This table holds the mean nearest-neighbour distance and band gap of 9 crystals of space group I-4 that contain oxygen. The numbers come from PBEsol calculations run in VASP.

| crystal | mean nearest-neighbour distance (Å) | band gap (eV) |
|---|---|---|
| SrZrNbPbO6 | 2.147 | 0.00 |
| SrCaHfSnO6 | 2.145 | 4.13 |
| BaSrZrTiO6 | 2.134 | 2.47 |
| SrCaHfTaO6 | 2.123 | 0.00 |
| SrCaTiPtO6 | 2.055 | 0.94 |
| ZnCu2SnO4 | 2.001 | 0.00 |
| MgAg2SiO4 | 1.860 | 0.57 |
| YNbSi2O8 | 1.740 | 2.76 |
| ScNO4 | 1.497 | 2.85 |

In this table, mean nearest-neighbour distance and band gap show no clear relation. Similar mean nearest-neighbour distance does not mean similar band gap. BaSrZrTiO6 has 2.134 Å and SrCaHfTaO6 has 2.123 Å. But the band gap is 2.47 eV for BaSrZrTiO6 and 0.00 eV for SrCaHfTaO6. Keep in mind that some of these crystals exist only on paper. Calculations like these cannot tell whether all of them can be made.